For 9 crystals of three elements, the table gives the volume per atom, minimum direct gap and formation energy as calculated with PBEsol using VASP. Unlike the other columns, the mean atomic mass needs no calculation. The formula gives it.

```
crystal	volume per atom (Å³)	minimum direct gap (eV)	mean atomic mass (u)	formation energy (eV/atom)
NaMgF3 (Cmcm)	11.05	6.725	21	-3.23
HfTiO4 (I4_1/a)	10.43	3.342	48	-3.40
CsRbO (half-Heusler)	27.31	2.237	78	-0.99
LiAlO2 (P3m1)	9.95	2.030	16	-2.54
LiPbBr3 (cubic perovskite)	39.81	1.402	91	-0.93
AlGaS3 (Cm)	18.75	1.308	39	-0.84
Zn2GeO4 (Cmmm)	10.45	1.188	38	-1.56
KLiSe2 (P6_3/mmc)	25.56	0.886	51	-0.78
KMnAs (P4/nmm)	23.31	0.403	56	-0.34
```

- A rough rule holds in this set. A larger volume per atom tends to come with a higher mean atomic mass. Treat it as a tendency only.
- Not every pair follows the trend. For NaMgF3 the volume per atom is 11.05 Å³ and the mean atomic mass is 21 u. For HfTiO4 they are 10.43 Å³ and 48 u. So NaMgF3 has the larger volume per atom, but its mean atomic mass is lower.
- For LiPbBr3 the volume per atom is 39.81 Å³. No crystal in the table goes above that. For LiAlO2 it is 9.95 Å³, and none goes below.